The table lists the volume per atom and Young's modulus of 16 crystals of four elements. All values come from calculations with PET-OMat-S in UPET.

```
crystal     structure  volume per atom (Å³)  Young's modulus (GPa)
TiTaCrN3        P-3m1                  9.71                 300.73
TiNbVN3         P-6m2                  9.86                 509.83
TaNb2V3N6          Pm                  9.90                 543.24
VCr2WN2          P4mm                 10.26                 396.52
ZrHf2Ti2N5        R3m                 10.96                 363.92
HfSi4GeC6        P3m1                 11.69                 204.28
TiTaNb2O8        Pmmm                 11.94                 265.53
Al3NiPtRh        P4mm                 13.44                 152.68
CuPtIrRu         P4mm                 14.02                 300.54
MnCoPdPt         Pmm2                 14.08                 186.17
Ti2PtIrSi4         Pm                 14.66                  84.02
ZrHfCu2Si4       P4mm                 15.40                 201.28
CuAgPtSn        F-43m                 16.79                  40.47
NiCuAu2Sn2       Immm                 18.23                  73.89
Fe2Pt2SnSb        R3m                 19.58                  73.73
Na2LiBi3S6       C2/m                 23.59                  57.79
```

The volume per atom ranges from 9.71 Å³ for TiTaCrN3 to 23.59 Å³ for Na2LiBi3S6. The Young's modulus and the volume per atom mostly run in opposite directions: a higher Young's modulus usually comes with a smaller volume per atom. TaNb2V3N6 runs against this trend. Its Young's modulus is higher than that of TiTaCrN3 (543.24 GPa against 300.73 GPa), yet its volume per atom is larger (9.90 Å³ against 9.71 Å³). A further exception involves CuPtIrRu and HfSi4GeC6: CuPtIrRu has the higher Young's modulus (300.54 GPa against 204.28 GPa), yet its volume per atom of 14.02 Å³ is larger than the 11.69 Å³ of HfSi4GeC6. Averaged over the 5 crystals that contain nitrogen, the volume per atom is 10.14 Å³. The remaining crystals average 15.77 Å³.